# Crystals of space group P4/nmm that contain carbon: lattice parameter c and volume per atom

Below are 7 crystals of space group P4/nmm that contain carbon. For each one, the table shows the lattice parameter c and volume per atom that come out of our PBEsol calculations in Quantum ESPRESSO.

```
crystal  c (Å)  volume per atom (Å³)
ZrNbCN   9.052                 11.44
TiVC     7.336                 11.36
TaNbC2   8.893                 10.97
ZrTaC2   9.097                 11.75
HfTaC2   9.034                 11.54
Zr2CN    9.251                 12.29
Nb2CN    8.866                 10.75
```

The table shows a clear tendency. Crystals whose lattice parameter c is larger mostly have a volume per atom that is larger too. ZrNbCN breaks this: its lattice parameter c is 9.052 Å against 9.034 Å for HfTaC2, so it has the larger lattice parameter c, yet its volume per atom of 11.44 Å³ is smaller than the 11.54 Å³ of HfTaC2. Group the 3 crystals that contain zirconium together, and their mean lattice parameter c comes to 9.133 Å. The rest come to 8.532 Å. If we scan the lattice parameter c column, Zr2CN comes out on top and TiVC ends up at the bottom.